Given below are formation energy, volume per atom and density of 15 crystals of space group Pm, as calculated with PET-OMat-S using UPET 0.3.1. The mean atomic mass is not a calculated result. It follows from the formula.

\begin{tabular}{lrrrr}
\hline
crystal & formation energy (eV/atom) & mean atomic mass (u) & volume per atom (Å³) & density (g/cm³) \\
\hline
Ga2Cd3Pt3 & -0.29 & 132.7 & 19.93 & 11.1 \\
Pd2Pt2Si3Ge & -0.57 & 95.0 & 15.62 & 10.1 \\
ZrTa3Si3Ge & -0.45 & 98.9 & 16.28 & 10.1 \\
Ni3Cu3Sn2 & -0.10 & 75.5 & 13.54 & 9.3 \\
Zr2PtWSi4 & -0.54 & 84.2 & 16.56 & 8.4 \\
FeCoNi2B4 & -0.31 & 34.4 & 7.91 & 7.2 \\
Al6Ni4CuPt & -0.64 & 54.6 & 12.69 & 7.1 \\
TiNiSiGe & -0.38 & 51.8 & 14.44 & 6.0 \\
AlGa5N6 & -0.67 & 38.3 & 11.56 & 5.5 \\
ZrTi2MoSi4 & -0.66 & 49.4 & 15.36 & 5.3 \\
Si3Sn3N8 & -0.33 & 39.5 & 13.58 & 4.8 \\
Al3Ga4InSb6As2 & -0.18 & 84.7 & 29.14 & 4.8 \\
YAlB2N4 & -0.96 & 24.2 & 10.60 & 3.8 \\
Al6Sb3As2P & -0.30 & 59.0 & 26.23 & 3.7 \\
Sr4Ca4Ge3Sn & -0.62 & 70.6 & 32.10 & 3.7 \\
\hline
\end{tabular}

Of all entries, Sr4Ca4Ge3Sn has the largest volume per atom (32.10 Å³) and FeCoNi2B4 the smallest (7.91 Å³). Where the volume per atom is larger, the mean atomic mass is usually higher as well. Against this trend, the mean atomic mass of Sr4Ca4Ge3Sn (70.6 u) is lower than that of ZrTa3Si3Ge (98.9 u), even though the volume per atom of Sr4Ca4Ge3Sn (32.10 Å³) is larger than that of ZrTa3Si3Ge (16.28 Å³). A mean volume per atom of 12.14 Å³ is found for the 4 crystals that contain nickel, against 18.81 Å³ for the rest.